Here we look at 7 crystals of space group C222 that contain iridium. Their lattice parameter c and mean nearest-neighbour distance, as listed below, are results of calculations with PBE, performed in VASP 6.6.1.

| crystal | c (Å) | mean nearest-neighbour distance (Å) |
|---|---|---|
| Al8Cu3Ir | 8.69 | 2.55 |
| Al8Cu2PtIr | 8.62 | 2.57 |
| Al8NiAgIr2 | 8.53 | 2.55 |
| Al8NiCuIr2 | 8.49 | 2.54 |
| Al8NiRhIr2 | 8.36 | 2.54 |
| Al8CoNiIr2 | 8.35 | 2.52 |
| Hf2CoIr3Si4 | 5.55 | 2.45 |

The lattice parameter c ranges from 5.55 Å for Hf2CoIr3Si4 to 8.69 Å for Al8Cu3Ir. There is a general tendency for the lattice parameter c to be larger where the mean nearest-neighbour distance is larger. Not every crystal fits this picture. For Al8Cu2PtIr the mean nearest-neighbour distance is 2.57 Å, which is larger than the 2.55 Å of Al8Cu3Ir, but for Al8Cu3Ir the lattice parameter c is 8.69 Å, and that of Al8Cu2PtIr, 8.62 Å, is smaller.

Whether all of these crystals can be made is a question that calculations of this kind do not answer. Some of them exist only on paper.